### Calculated density of states near the Fermi level, formation energy and mean nearest-neighbour distance of crystals of space group P3m1 that contain nitrogen

For 16 crystals of space group P3m1 that contain nitrogen we compute the density of states near the Fermi level, formation energy and mean nearest-neighbour distance with PBEsol in VASP. The table gives the values. We take the mean atomic mass directly from the formula, not from the calculations.

```json
[
  {"crystal": "NbCrRu2N4", "mean atomic mass (u)": 50.4, "DOS within 0.2 eV of the Fermi level (states/eV per atom)": 0.816, "formation energy (eV/atom)": -0.198, "mean nearest-neighbour distance (Å)": 2.06},
  {"crystal": "AlGa3As2N2", "mean atomic mass (u)": 51.8, "DOS within 0.2 eV of the Fermi level (states/eV per atom)": 0.126, "formation energy (eV/atom)": -0.246, "mean nearest-neighbour distance (Å)": 2.09},
  {"crystal": "CrWMoN3", "mean atomic mass (u)": 62.3, "DOS within 0.2 eV of the Fermi level (states/eV per atom)": 0.662, "formation energy (eV/atom)": -0.519, "mean nearest-neighbour distance (Å)": 2.10},
  {"crystal": "HfTaVN3", "mean atomic mass (u)": 75.4, "DOS within 0.2 eV of the Fermi level (states/eV per atom)": 0.562, "formation energy (eV/atom)": -1.392, "mean nearest-neighbour distance (Å)": 2.14},
  {"crystal": "ZrMoCN", "mean atomic mass (u)": 53.3, "DOS within 0.2 eV of the Fermi level (states/eV per atom)": 0.686, "formation energy (eV/atom)": -0.546, "mean nearest-neighbour distance (Å)": 2.21},
  {"crystal": "HfMoN", "mean atomic mass (u)": 96.1, "DOS within 0.2 eV of the Fermi level (states/eV per atom)": 0.302, "formation energy (eV/atom)": -0.940, "mean nearest-neighbour distance (Å)": 2.14},
  {"crystal": "TiW3C2N2", "mean atomic mass (u)": 81.4, "DOS within 0.2 eV of the Fermi level (states/eV per atom)": 0.366, "formation energy (eV/atom)": -0.617, "mean nearest-neighbour distance (Å)": 2.16},
  {"crystal": "GaBSbN", "mean atomic mass (u)": 54.1, "DOS within 0.2 eV of the Fermi level (states/eV per atom)": 0.139, "formation energy (eV/atom)": 0.055, "mean nearest-neighbour distance (Å)": 1.86},
  {"crystal": "Ta2WMoN4", "mean atomic mass (u)": 87.2, "DOS within 0.2 eV of the Fermi level (states/eV per atom)": 0.299, "formation energy (eV/atom)": -0.895, "mean nearest-neighbour distance (Å)": 2.17},
  {"crystal": "Ti2W3CN4", "mean atomic mass (u)": 71.5, "DOS within 0.2 eV of the Fermi level (states/eV per atom)": 0.393, "formation energy (eV/atom)": -0.948, "mean nearest-neighbour distance (Å)": 2.14},
  {"crystal": "B4SbN3", "mean atomic mass (u)": 25.9, "DOS within 0.2 eV of the Fermi level (states/eV per atom)": 0.117, "formation energy (eV/atom)": -0.294, "mean nearest-neighbour distance (Å)": 1.67},
  {"crystal": "Al3InAsN3", "mean atomic mass (u)": 39.1, "DOS within 0.2 eV of the Fermi level (states/eV per atom)": 0.115, "formation energy (eV/atom)": -0.599, "mean nearest-neighbour distance (Å)": 2.00},
  {"crystal": "B2SbN", "mean atomic mass (u)": 39.3, "DOS within 0.2 eV of the Fermi level (states/eV per atom)": 0.240, "formation energy (eV/atom)": 0.713, "mean nearest-neighbour distance (Å)": 1.78},
  {"crystal": "HfCrN2", "mean atomic mass (u)": 64.6, "DOS within 0.2 eV of the Fermi level (states/eV per atom)": 0.587, "formation energy (eV/atom)": -0.944, "mean nearest-neighbour distance (Å)": 1.98},
  {"crystal": "NbMo3C2N2", "mean atomic mass (u)": 54.1, "DOS within 0.2 eV of the Fermi level (states/eV per atom)": 0.334, "formation energy (eV/atom)": -0.500, "mean nearest-neighbour distance (Å)": 2.17},
  {"crystal": "VW2CN2", "mean atomic mass (u)": 76.4, "DOS within 0.2 eV of the Fermi level (states/eV per atom)": 0.340, "formation energy (eV/atom)": -0.602, "mean nearest-neighbour distance (Å)": 2.13}
]
```

B2SbN gives the highest formation energy, 0.713 eV/atom. At the other end, HfTaVN3 gives -1.392 eV/atom. Sorting by formation energy, we find that the mean atomic mass mostly falls as the formation energy rises. A case that does not fit is the comparison of GaBSbN (formation energy 0.055 eV/atom, mean atomic mass 54.1 u) with Al3InAsN3 (formation energy -0.599 eV/atom, mean atomic mass 39.1 u), where the higher formation energy is accompanied by a higher mean atomic mass. HfMoN and HfTaVN3 contradict the tendency too. The formation energy is -0.940 eV/atom for HfMoN and -1.392 eV/atom for HfTaVN3, so HfMoN has the higher formation energy, yet the mean atomic mass of HfMoN, at 96.1 u, is higher than the value of 75.4 u for HfTaVN3. Close values of the formation energy (-0.940 eV/atom for HfMoN, -0.944 eV/atom for HfCrN2) do not bring close values of the mean atomic mass, which are 96.1 u and 64.6 u.

The protocol does not test whether every crystal here can be made. Some are known only from calculations.